Point defects in crystals that contain tellurium: outward shift of the neighbours, gap between filled and empty levels and maximum shift of a host atom

We calculated outward shift of the neighbours, gap between filled and empty levels and maximum shift of a host atom for 6 point defects in crystals that contain tellurium with r2SCAN, using the unnamed code. The table gives the results.

\begin{tabular}{lrrrrr}
\hline
crystal & crystal structure & defect & mean outward shift of neighbours (Å) & gap between filled and empty levels (eV) & max. shift of a host atom (Å) \\
\hline
Sn4TeS7 & – & S vacancy (site 3 of 3), sheet, cell of 35 atoms & 0.324 & 0.0 & 0.3 \\
Ge3SnTe3Se & Pm & Ge vacancy (site 2 of 3), cell of 31 atoms & 0.052 & 0.0 & 0.5 \\
SnPb4TeSe4 & Cm & Sn-on-Se antisite (site 2 of 4), cell of 30 atoms & 0.000 & 0.0 & 0.1 \\
Pb2TeSe & C2/m & Se vacancy (site 2 of 2), cell of 35 atoms & -0.035 & 0.2 & 0.1 \\
ZnBeTeSe & Pmm2 & Te vacancy, cell of 31 atoms & -0.119 & 2.1 & 0.8 \\
Pb2TeO5 & C2/m & Te-on-Pb antisite (site 2 of 2), cell of 32 atoms & -0.136 & 1.9 & 1.1 \\
\hline
\end{tabular}

The gap between filled and empty levels and the outward shift of the neighbours largely run against each other: a larger gap between filled and empty levels usually comes with a smaller outward shift of the neighbours. Against this tendency, the Te vacancy in ZnBeTeSe has a larger gap between filled and empty levels than the Te-on-Pb antisite in Pb2TeO5 (2.1 eV against 1.9 eV) and still a larger outward shift of the neighbours (-0.119 Å against -0.136 Å).

The 3 crystals that contain tin have a mean outward shift of the neighbours of 0.125 Å, the others one of -0.097 Å. The outward shift of the neighbours is largest for the S vacancy in Sn4TeS7, at 0.324 Å, and smallest for the Te-on-Pb antisite in Pb2TeO5, at -0.136 Å.